**A table of density and density of states near the Fermi level for elemental crystals**

Each of the 9 elemental crystals in this table has its density and density of states near the Fermi level from a PBE calculation run in CP2K.

| crystal | structure | density (g/cm³) | DOS within 0.2 eV of the Fermi level (states/eV per atom) |
|---|---|---|---|
| Ru | fcc | 12.11 | 1.11 |
| Pd | fcc | 11.42 | 2.27 |
| Pd | I4/mmm | 11.32 | 1.61 |
| Mn | fcc | 8.36 | 1.53 |
| Cr | hcp | 7.28 | 1.59 |
| Zn | P6/mmm | 6.89 | 0.32 |
| In | I4/mmm | 6.86 | 0.46 |
| S | Pm-3m | 3.10 | 0.46 |
| Al | R-3c | 2.65 | 0.41 |

As a rule, though not without exceptions, the density of states near the Fermi level is higher where the density is higher. One pair that goes against it is Ru and Pd (I4/mmm). Although Ru has the higher density, 12.11 g/cm³ compared with 11.32 g/cm³, its density of states near the Fermi level of 1.11 states/eV per atom is lower than the 1.61 states/eV per atom of Pd (I4/mmm). No other crystal in the table reaches the density of states near the Fermi level of Pd (fcc), 2.27 states/eV per atom, and none falls below that of Zn, 0.32 states/eV per atom. Volumes calculated with PBE tend to be slightly larger than measured ones, which makes the densities slightly too low.